Table of layer spacing, ionisation energy, mean nearest-neighbour distance and minimum direct gap for sheets that contain selenium

The table below holds layer spacing, ionisation energy, mean nearest-neighbour distance and minimum direct gap for 9 sheets that contain selenium. All values were calculated with r2SCAN+rVV10 using the unnamed code.

```
crystal,form,layer spacing (Å),ionisation energy (eV),mean nearest-neighbour distance (Å),minimum direct gap (eV)
HfSe2,2 layers,6.221,5.888,2.669,1.8
Sn3Se3S,2 layers,8.813,4.945,2.650,0.4
Ga3SeS2,2 layers,7.857,5.959,2.352,2.3
MoSeS,2 layers,6.433,5.521,2.441,1.6
AgBiP2Se6,2 layers,6.745,5.742,2.328,1.9
MoSe2,3 layers,6.570,5.284,2.527,1.5
InSe,"turned 180°, Se over a hollow",8.405,5.906,2.643,1.5
In2Se3,2 layers,7.094,5.687,2.622,1.2
PbSeO3,3 layers,4.195,5.995,1.838,3.6
```

Where the minimum direct gap is larger, the mean nearest-neighbour distance is mostly smaller. HfSe2 and In2Se3 go against the trend. Minimum direct gap: 1.8 eV and 1.2 eV. Mean nearest-neighbour distance: 2.669 Å and 2.622 Å, so the mean nearest-neighbour distance of HfSe2 is larger. Range of mean nearest-neighbour distance: from 1.838 Å for PbSeO3 to 2.669 Å for HfSe2.